# Computed minimum direct gap and effective hole mass for a set of crystals that contain palladium

The following table reports calculated minimum direct gap and effective hole mass for 7 crystals that contain palladium. The calculations were made with PBE, and CP2K was used throughout. Unlike the other columns, the mean atomic mass requires no calculation, being fixed by the formula.

| crystal | minimum direct gap (eV) | hole mass (mₑ) | mean atomic mass (u) |
|---|---|---|---|
| Rb2Pd3Te4 (Fddd) | 0.60 | 0.766 | 111.2 |
| ZrTiPd2Sn2 (P-4m2) | 0.51 | 0.766 | 98.2 |
| Rb2Pd3Se4 (Fddd) | 0.98 | 1.798 | 89.6 |
| Cs2Pd2PtS4 (Fmmm) | 1.31 | 3.591 | 89.1 |
| Rb2Pd3S4 (Fddd) | 1.33 | 3.779 | 68.7 |
| Sr2PdTeO6 (I4/m) | 0.91 | 1.359 | 50.5 |
| Li2PdH4 (I4/mmm) | 1.98 | 1.230 | 17.8 |

The minimum direct gap generally decreases as the mean atomic mass increases. Where the mean atomic mass is higher, the minimum direct gap is for the most part smaller. The tendency does not hold for Cs2Pd2PtS4 and Sr2PdTeO6. With a mean atomic mass of 89.1 u, Cs2Pd2PtS4 lies above Sr2PdTeO6 at 50.5 u, yet the minimum direct gap of Cs2Pd2PtS4 is larger, with 1.31 eV against 0.91 eV. In the series Rb2Pd3S4 1.33 eV, Rb2Pd3Se4 0.98 eV, Rb2Pd3Te4 0.60 eV, only one element changes, descending one group of the periodic table, and the minimum direct gap decreases at each step. The largest minimum direct gap in the table belongs to Li2PdH4 (1.98 eV). The smallest is that of ZrTiPd2Sn2 (0.51 eV).

It should be borne in mind that such calculations do not establish whether all these crystals can be made. Some of them are purely hypothetical.